In this exercise we work with 9 crystals of three elements, whose elastic constant C11, elastic constant C13 and elastic constant C33 were computed at the PBE+D3(BJ) level in Quantum ESPRESSO 7.5.

| crystal | C11 (GPa) | C13 (GPa) | C33 (GPa) |
|---|---|---|---|
| Ge2CO2 (I-4m2) | 316.8 | 30.77 | 40.41 |
| BiClO (P4/nmm) | 133.3 | 37.35 | 53.36 |
| BiBrO (P4/nmm) | 116.9 | 22.91 | 26.10 |
| BiIO (P4/nmm) | 102.5 | 16.93 | 29.87 |
| BiTeF (P6_3mc) | 71.7 | 21.56 | 38.52 |
| LaTeCl (P6_3mc) | 61.2 | 34.65 | 65.30 |
| Cd2I3Cl (R-3m) | 42.8 | 7.61 | 19.48 |
| CdHgI4 (P-4m2) | 30.3 | 10.88 | 15.64 |
| Pb2I3Br (P3m1) | 25.4 | 9.63 | 18.47 |

Elastic constant C11 and elastic constant C13 tend to move together here, a higher elastic constant C11 mostly coming with a higher elastic constant C13. BiBrO runs against this trend. Its elastic constant C11 is higher than that of LaTeCl (116.9 GPa against 61.2 GPa), yet its elastic constant C13 is lower (22.91 GPa against 34.65 GPa). The 4 crystals that contain oxygen have a mean elastic constant C11 of 167.4 GPa. The others average 46.3 GPa. Consider the series BiClO 133.3 GPa, BiBrO 116.9 GPa, BiIO 102.5 GPa. One element is replaced by the next heavier member of its group each time, and each step lowers the elastic constant C11.